Point defects in crystals that contain carbon: maximum gap near the Fermi level, change in volume per atom and distance to the site's neighbours

The table below lists the maximum gap near the Fermi level, change in volume per atom and distance to the site's neighbours of 9 point defects in crystals that contain carbon, calculated with PBE in VASP.

| crystal | crystal structure | defect | max. gap near the Fermi level (eV) | change in volume (%) | mean distance to neighbours (Å) |
|---|---|---|---|---|---|
| HfTiSi2C4 | P3m1 | In-doped, cell of 32 atoms | 0.7 | 3.02 | 2.228 |
| Si2SnC3 | Imm2 | N-doped, cell of 30 atoms | 1.0 | -0.63 | 1.842 |
| Si5SnC6 | R3 | B-doped, cell of 24 atoms | 2.1 | 1.86 | 2.027 |
| SnC | P6_3mc | 6.25% B | 0.5 | 0.86 | 2.225 |
| TiSi3C4 | P3m1 | Sb-doped, cell of 32 atoms | 1.5 | 2.90 | 2.092 |
| SiSnC2 | P3m1 | 12.5% B | 1.2 | -2.03 | 1.862 |
| Si3Sn2C5 | P3m1 | N-doped, cell of 30 atoms | 0.9 | -0.19 | 2.001 |
| TiSiC2 | P3m1 | Nb-doped, cell of 32 atoms | 0.9 | 0.68 | 2.039 |
| AlAuC2N4 | C2/m | 16.7% B | 2.3 | -1.46 | 1.342 |

In-doped HfTiSi2C4 has the largest change in volume per atom in the table, at 3.02 %, whereas the smallest change in volume per atom belongs to SiSnC2 with 12.5% B, at -2.03 %. On the whole, the distance to the site's neighbours is larger where the change in volume per atom is larger. N-doped Si2SnC3 and SiSnC2 with 12.5% B go against this tendency. The change in volume per atom is larger for N-doped Si2SnC3 (-0.63 %) than for SiSnC2 with 12.5% B (-2.03 %), whereas the distance to the site's neighbours of N-doped Si2SnC3, 1.842 Å, is smaller than that of SiSnC2 with 12.5% B, 1.862 Å. Averaged over the 3 crystals that contain titanium, the change in volume per atom is 2.20 %. The remaining crystals average -0.26 %.